A table of c-axis phonon-limited resistivity at 300 K, density, volume per atom and Drude plasma energy for crystals that contain ruthenium

The table lists the c-axis phonon-limited resistivity at 300 K, density, volume per atom and Drude plasma energy of 7 crystals that contain ruthenium, calculated with r2SCAN in the unnamed code.

| crystal | structure | c-axis phonon-limited resistivity at 300 K (μΩ cm) | density (g/cm³) | volume per atom (Å³) | Drude plasma energy (eV) |
|---|---|---|---|---|---|
| Ta2Ru | I4/mmm | 60.5 | 15.563 | 16.47 | 5.720 |
| BaRu2As2 | I4/mmm | 40.9 | 7.562 | 21.49 | 2.978 |
| AlRu5 | P-6m2 | 38.7 | 10.865 | 13.56 | 5.947 |
| PtRu | WC type | 21.3 | 17.047 | 14.42 | 6.754 |
| PtRu5 | P-6m2 | 16.1 | 14.031 | 13.82 | 7.286 |
| NiRu5 | P-6m2 | 13.9 | 11.922 | 13.09 | 7.180 |
| NiRu | P4/mmm | 11.2 | 11.012 | 12.05 | 7.617 |

Crystals with a higher Drude plasma energy tend to have a lower c-axis phonon-limited resistivity at 300 K. One departure from this trend concerns Ta2Ru and BaRu2As2. Although the Drude plasma energy of Ta2Ru is higher (5.720 eV versus 2.978 eV), its c-axis phonon-limited resistivity at 300 K is higher (60.5 μΩ cm versus 40.9 μΩ cm). The c-axis phonon-limited resistivity at 300 K ranges from 11.2 μΩ cm for NiRu to 60.5 μΩ cm for Ta2Ru.